Calculated density, formation energy and lattice parameter a of crystals of space group Pm-3m that contain sulfur

For 10 crystals of space group Pm-3m that contain sulfur, the table reports density, formation energy and lattice parameter a as obtained from calculations with PBEsol. These calculations were carried out in the unnamed code. The mean atomic mass requires no calculation beyond the formula of each crystal.

```
crystal  mean atomic mass (u)  density (g/cm³)  formation energy (eV/atom)  a (Å)
Ca3VS4                   37.4              3.0                      −1.729  5.467
Ca3GeS                   45.0              2.7                      −0.977  5.184
Cd4SO3                   66.2              7.5                      −0.799  4.893
Cd4S3O                   70.2              6.4                      −0.568  5.250
Cd3PbS4                  84.1              6.6                      −0.509  5.530
Sn3PbS4                  86.4              5.9                      −0.478  5.782
LaNd3S4                  87.5              6.2                      −2.256  5.713
Lu3ZrS4                  93.0              8.4                      −1.847  5.272
La4Se3S                 103.1              6.4                      −2.073  5.969
CdPb3S4                 107.8              7.4                      −0.511  5.790
```

The data show a tendency for the mean atomic mass and the lattice parameter a to move together. A crystal with a higher mean atomic mass mostly has a larger lattice parameter a. Cd4SO3 runs against this tendency when compared with Ca3VS4. Its mean atomic mass is higher, with 66.2 u as opposed to 37.4 u. Its lattice parameter a, however, is smaller, with 4.893 Å as opposed to 5.467 Å. Another exception involves Lu3ZrS4 and Cd3PbS4. Here Lu3ZrS4 has a higher mean atomic mass, 93.0 u versus 84.1 u. Its lattice parameter a of 5.272 Å is still smaller than the 5.530 Å of Cd3PbS4. La4Se3S shows the largest lattice parameter a in the table, with 5.969 Å. Cd4SO3 lies at the other end, with 4.893 Å.